Below are calculated values of net spin moment per atom and volume per atom for 15 crystals of space group Pm. The calculations used r2SCAN in VASP.

| crystal | net moment per atom (μB) | volume per atom (Å³) |
|---|---|---|
| Al8FeRuOs2 | 0.11 | 13.74 |
| AlNiCu2Ag | 0.08 | 13.21 |
| MgCdCo2O4 | 0.75 | 12.84 |
| Al7CoNi4Pt2 | 0.08 | 12.48 |
| FeNi2Pt | 1.25 | 12.26 |
| Fe3CoNi6Pt2 | 1.31 | 11.81 |
| ZnGa2In2CuO8 | 0.07 | 11.68 |
| Fe3Co2Ni6Pt | 1.41 | 11.38 |
| TiTaNbVO8 | 0.25 | 11.27 |
| FeCoNi2 | 1.51 | 10.95 |
| TiNbV2O8 | 0.25 | 10.71 |
| TiTaV2O8 | 0.25 | 10.64 |
| TiV2WO8 | 0.28 | 10.49 |
| MnW3B8 | 0.25 | 8.99 |
| FeCo2NiB4 | 0.10 | 7.75 |

The net spin moment per atom and the volume per atom show no clear relation in this table. Split the table into the 6 crystals that contain iron and the rest. The mean net spin moment per atom is 0.95 μB for the first group and 0.25 μB for the second. The net spin moment per atom ranges from 0.07 μB for ZnGa2In2CuO8 to 1.51 μB for FeCoNi2.